Maximum atomic spin moment and mean nearest-neighbour distance across crystals of space group P3m1

The table lists maximum atomic spin moment and mean nearest-neighbour distance for 10 crystals of space group P3m1, calculated at the PBE level with VASP.

\begin{tabular}{lrr}
\hline
crystal & max. spin moment of an atom (μB) & mean nearest-neighbour distance (Å) \\
\hline
Fe2NiIr & 2.67 & 2.561 \\
CoNi2Ir3Si3 & 1.90 & 2.397 \\
MnZnTeSe & 4.17 & 2.762 \\
EuSnN2 & 6.34 & 2.172 \\
AlCoAg & 1.16 & 2.548 \\
ZrHfCr4N6 & 2.73 & 2.123 \\
CrRuN2 & 1.90 & 1.897 \\
Co10NiPd & 1.75 & 2.460 \\
Co10NiAg & 1.73 & 2.457 \\
ZnCoTe2 & 1.71 & 2.575 \\
\hline
\end{tabular}

No clear trend links the maximum atomic spin moment to the mean nearest-neighbour distance for these crystals.